## Debye temperature and bulk modulus of crystals that contain arsenic

The table below lists the Debye temperature and bulk modulus of 11 crystals that contain arsenic, calculated with PBEsol in the unnamed plane-wave code.

| crystal | elastic Debye temperature (K) | bulk modulus (GPa) |
|---|---|---|
| In4As3P (Amm2) | 247 | 58.15 |
| AlGa2AsN2 (C222_1) | 499 | 130.17 |
| Th3ScAs4 (Pm-3m) | 274 | 102.95 |
| SrCaCd4As4 (C2/m) | 260 | 54.35 |
| Ga2AsP (Pmn2_1) | 375 | 76.79 |
| AlGa5As2P4 (Cm) | 403 | 79.87 |
| ZnSnAsP (I2_12_12_1) | 308 | 66.88 |
| Cd2SiGeAs2P2 (C2) | 310 | 70.32 |
| Ge2As2O (Cmc2_1) | 243 | 28.43 |
| Al2In4AsP5 (Pmm2) | 329 | 71.01 |
| Ga3SbAsP (Imm2) | 323 | 66.47 |

The data suggest that the Debye temperature is generally higher in crystals whose bulk modulus is higher. Not all crystals follow this pattern. The bulk modulus is higher for Th3ScAs4 (102.95 GPa) than for Al2In4AsP5 (71.01 GPa), whereas the Debye temperature of Th3ScAs4 (274 K) is lower than that of Al2In4AsP5 (329 K). The highest bulk modulus in the table is that of AlGa2AsN2, at 130.17 GPa, whereas Ge2As2O, at 28.43 GPa, has the lowest. For the 3 crystals that contain aluminium, the mean bulk modulus amounts to 93.68 GPa. The remaining crystals average 65.54 GPa.